## Product of resistivity and mean free path, mean nearest-neighbour distance and density of states near the Fermi level calculated for crystals that contain molybdenum

Using VASP 6.6.1, the product of resistivity and mean free path, mean nearest-neighbour distance and density of states near the Fermi level were calculated at the LDA level for 7 crystals that contain molybdenum, and the values are summarised in the following table. The mean atomic mass given in the table is derived from the composition alone and is not a result of the calculations.

```
crystal  structure  resistivity × mean free path (×10⁻¹⁶ Ω m²)  mean nearest-neighbour distance (Å)  mean atomic mass (u)  DOS within 0.2 eV of the Fermi level (states/eV per atom)
MoSi2       I4/mmm                                      51.446                               2.5750                    51                                                        0.1
MoP        WC type                                      10.968                               2.4304                    63                                                        0.4
W3Mo         Fm-3m                                       7.680                               2.7155                   162                                                        0.5
WMo      CsCl type                                       6.629                               2.7091                   140                                                        0.5
NbMo2    CdI2 type                                       6.562                               2.7270                    95                                                        0.5
NiMo        P4/mmm                                       5.266                               2.5945                    77                                                        1.1
TiMo     CsCl type                                       3.594                               2.6838                    72                                                        1.6
```

Of the crystals considered, MoSi2 has the largest product of resistivity and mean free path, at 51.446 ×10⁻¹⁶ Ω m², whereas TiMo, at 3.594 ×10⁻¹⁶ Ω m², has the smallest. Crystals with a higher density of states near the Fermi level generally have a smaller product of resistivity and mean free path.